Calculated values of the bulk modulus and Debye temperature for 12 crystals that contain germanium are collected in the table. The calculations used PBEsol in the unnamed code.

| crystal | structure | bulk modulus (GPa) | elastic Debye temperature (K) |
|---|---|---|---|
| BaLiAgGeSe4 | I-4 | 39.12 | 201 |
| Ge11Pb3 | R3m | 52.82 | 234 |
| ScAuGe | half-Heusler | 108.85 | 278 |
| Sc2Au2GeSn | P-4m2 | 104.47 | 278 |
| NiGe2 | fluorite | 124.21 | 294 |
| Mg2SiGeAs4 | I-4 | 59.34 | 298 |
| Zn2GePbP4 | I-4 | 72.81 | 336 |
| MnCoIrGe | F-43m | 235.16 | 354 |
| Y2Ge2O7 | C2/m | 128.24 | 439 |
| ZrTiGe | P-62m | 141.42 | 451 |
| W4SiGe7 | Imm2 | 196.12 | 479 |
| SrGeO3 | cubic perovskite | 180.40 | 669 |

On the whole, the bulk modulus is higher where the Debye temperature is higher. Against this tendency, Mg2SiGeAs4 has a higher Debye temperature than ScAuGe (298 K against 278 K) and still a lower bulk modulus (59.34 GPa against 108.85 GPa). SrGeO3 has the highest Debye temperature in the table, 669 K, and BaLiAgGeSe4 the lowest, 201 K.